Computed mean nearest-neighbour distances of selected crystals of space group P3m1

Using SIESTA 5.4.2 at the WC level, we calculated the mean nearest-neighbour distances of 11 crystals of space group P3m1. The values are listed below. No calculation was needed for the mean atomic mass, which is obtained from the formula.

| crystal | mean atomic mass (u) | mean nearest-neighbour distance (Å) |
|---|---|---|
| MgSiN2 | 20.10 | 1.7938 |
| Al2PN | 24.74 | 2.0562 |
| VMoSi2C4 | 31.39 | 1.9123 |
| TaSi5C6 | 32.79 | 1.9187 |
| Ga2PN | 46.11 | 2.0961 |
| Y2AlInN4 | 46.96 | 2.0982 |
| Ga3AsN2 | 52.02 | 2.0425 |
| NbMo7N8 | 54.79 | 2.1571 |
| ZrHfMo4N6 | 61.46 | 2.1926 |
| In2PN | 68.66 | 2.2841 |
| Ga3SbAs2 | 80.13 | 2.4993 |

The mean nearest-neighbour distance ranges from 1.7938 Å for MgSiN2 to 2.4993 Å for Ga3SbAs2. Crystals with a higher mean atomic mass tend to have a larger mean nearest-neighbour distance as well, although the trend is not perfect.

TaSi5C6 and Al2PN go against this tendency. The mean atomic mass is higher for TaSi5C6 (32.79 u) than for Al2PN (24.74 u), whereas the mean nearest-neighbour distance of TaSi5C6, 1.9187 Å, is smaller than that of Al2PN, 2.0562 Å. The mean nearest-neighbour distance increases steadily along the series Al2PN 2.0562 Å, Ga2PN 2.0961 Å, In2PN 2.2841 Å, in which a single element is replaced by the next one down its group.